This table contains band gaps of 8 crystals that contain oxygen, computed at the r2SCAN0 level with VASP. The crystal structures had been relaxed beforehand with r2SCAN. The mean atomic mass was obtained from the formula, not from the calculations.

| crystal | mean atomic mass (u) | band gap (eV) |
|---|---|---|
| V2O5 (Pbam) | 26.0 | 3.504 |
| VGaO4 (P2/c) | 30.8 | 3.813 |
| Sc2Zr2O7 (Fd-3m) | 34.9 | 4.391 |
| ZrTiO4 (P2/c) | 33.8 | 5.821 |
| GeO2 (Pccn) | 34.9 | 6.463 |
| LaLuScAlO6 (R3) | 48.2 | 6.601 |
| LaNbO4 (I4_1/a) | 49.3 | 6.881 |
| La2Hf2O7 (Fd-3m) | 67.9 | 7.221 |

Where the mean atomic mass is higher, the band gap is usually larger too. An exception is seen for Sc2Zr2O7 and ZrTiO4: Sc2Zr2O7 has the higher mean atomic mass of the two (34.9 u against 33.8 u), yet its band gap is smaller (4.391 eV against 5.821 eV).